The table below gives the surface energy and mean nearest-neighbour distance of 18 films with (11-20) faces, calculated with PET-OMat-S in UPET 0.3.1.

```
crystal           crystal structure    film  surface energy (J/m²)  mean nearest-neighbour distance (Å)
V2AlC(11-20)               P6_3/mmc   7.2 Å                   2.83                                 2.15
MgNiO2(11-20)                  R-3m   4.5 Å                   2.20                                 2.06
HfTaN2(11-20)                 P-6m2   7.6 Å                   2.08                                 2.12
GaAlN2(11-20)                  P3m1   6.3 Å                   1.93                                 1.85
MgGeN2(11-20)                  R-3m   8.9 Å                   1.83                                 1.97
YB2(11-20)                   P6/mmm   6.5 Å                   1.79                                 1.94
GdZnSi(11-20)                 P-6m2   6.1 Å                   1.38                                 2.63
WMoN2(11-20)                   P3m1   4.3 Å                   1.33                                 1.99
YAuGe(11-20)                 P6_3mc   8.8 Å                   1.16                                 2.70
InN(11-20)                 wurtzite   3.5 Å                   1.06                                 2.07
AlAg(11-20)                 WC type   7.4 Å                   0.83                                 2.71
Al2InP3(11-20)                 P3m1   5.9 Å                   0.78                                 2.38
Al2AsP(11-20)                   R3m  13.9 Å                   0.77                                 2.39
Al2InAsP2(11-20)               P3m1   8.0 Å                   0.60                                 2.41
InCuAuSb(11-20)                P3m1   4.3 Å                   0.59                                 2.65
AlIn4Sb5(11-20)                 R3m   4.6 Å                   0.32                                 2.78
AgInTe2(11-20)                  R3m   7.0 Å                   0.20                                 2.76
CdHgSeS(11-20)                  R3m   4.3 Å                   0.17                                 2.53
```

The mean nearest-neighbour distance ranges from 1.85 Å for GaAlN2(11-20) to 2.78 Å for AlIn4Sb5(11-20). Where the mean nearest-neighbour distance is larger, the surface energy is generally lower.

One departure from the tendency involves V2AlC(11-20) and YB2(11-20). Although V2AlC(11-20) has the larger mean nearest-neighbour distance of the two, at 2.15 Å against 1.94 Å, its surface energy of 2.83 J/m² is higher than the 1.79 J/m² of YB2(11-20). GdZnSi(11-20) and Al2InP3(11-20) likewise break the trend. The mean nearest-neighbour distance of GdZnSi(11-20) is larger, at 2.63 Å compared with 2.38 Å, whereas its surface energy is higher: 1.38 J/m² against 0.78 J/m² for Al2InP3(11-20). Compare MgNiO2(11-20) and InN(11-20): the mean nearest-neighbour distance differs little (2.06 Å against 2.07 Å), while the surface energy differs markedly (2.20 J/m² against 1.06 J/m²).